I calculated the surface energy and electron affinity of 7 films with (010) faces that contain nitrogen with PBEsol in VASP, and the results are in the table below.

| crystal | crystal structure | film | surface energy (J/m²) | electron affinity (eV) |
|---|---|---|---|---|
| AlBN2(010) | Pmn2_1 | 15.1 Å | 5.683 | 4.6 |
| Ge2PNO(010) | Cc | 6.2 Å | 0.734 | 4.4 |
| MgGeN2(010) | Pna2_1 | 6.6 Å | 1.792 | 3.4 |
| YScN2(010) | C2/m | 9.9 Å | 2.316 | 2.6 |
| ScAlN2(010) | C2/m | 4.5 Å | 3.161 | 3.5 |
| HfTiRuN3(010) | Imm2 | 8.3 Å | 1.409 | 3.6 |
| Sc3AlN4(010) | C2/m | 6.2 Å | 2.628 | 2.6 |

Of all the crystals here, AlBN2(010) has the highest surface energy (5.683 J/m²), while Ge2PNO(010) has the lowest (0.734 J/m²). I don't see a clear connection between the surface energy and the electron affinity in these results. The 3 crystals that contain aluminium have a mean surface energy of 3.824 J/m², the others one of 1.563 J/m².